## Table of maximum shift of a host atom and outward shift of the neighbours for point defects in crystals that contain aluminium

Each row of the table is one of 15 point defects in crystals that contain aluminium, with its maximum shift of a host atom and outward shift of the neighbours as obtained from PBEsol calculations in VASP.

| crystal | crystal structure | defect | max. shift of a host atom (Å) | mean outward shift of neighbours (Å) |
|---|---|---|---|---|
| AlIr | CsCl type | Al-on-Ir antisite, cell of 32 atoms | 0.049 | 0.044 |
| GaAlN2 | P3m1 | N vacancy (next to 4 Al), +1.6% biaxial strain in the (0001) plane, cell of 31 atoms | 0.093 | −0.018 |
| AlIn2SbP2 | P3m1 | Sb-on-P antisite (site 4 of 4), cell of 36 atoms | 0.203 | 0.195 |
| ZnAlGaO4 | Imma | Zn-on-Al antisite, cell of 28 atoms | 0.128 | 0.109 |
| Al4InAs3P2 | R3m | As-on-P antisite (next to 3 Al and 1 In), cell of 30 atoms | 0.068 | 0.063 |
| AlGaInP3 | P3m1 | Ga-on-P antisite (next to 1 Al and 3 Ga), cell of 24 atoms | 0.130 | 0.088 |
| AlRu | CsCl type | Ru vacancy, cell of 31 atoms | 0.008 | 0.001 |
| Al3GaO6 | Cm | O vacancy (site 1 of 6), cell of 29 atoms | 0.217 | −0.045 |
| AlInCdO4 | Cm | Al-on-In antisite, −1.6% biaxial strain in the (11-20) plane, cell of 28 atoms | 0.208 | −0.179 |
| Al2In2AsP3 | Pm | P-on-As antisite, cell of 32 atoms | 0.066 | −0.061 |
| Al3AsPN | Imm2 | Al-on-P antisite, cell of 30 atoms | 0.309 | 0.171 |
| TiTaAl12Mo2 | I4/mmm | Mo vacancy, cell of 31 atoms | 0.109 | −0.030 |
| InAlSb2 | P3m1 | In-on-Sb antisite (next to 1 Al and 3 In), cell of 36 atoms | 0.192 | −0.031 |
| AlGaCu2O4 | P-3m1 | Cu-on-Ga antisite, −1.2% biaxial strain in the (0001) plane, cell of 32 atoms | 0.034 | 0.027 |
| GaAlP2 | P-4m2 | Al-on-Ga antisite, cell of 32 atoms | 0.005 | 0.005 |

In this table, the maximum shift of a host atom and the outward shift of the neighbours show no clear relation to each other.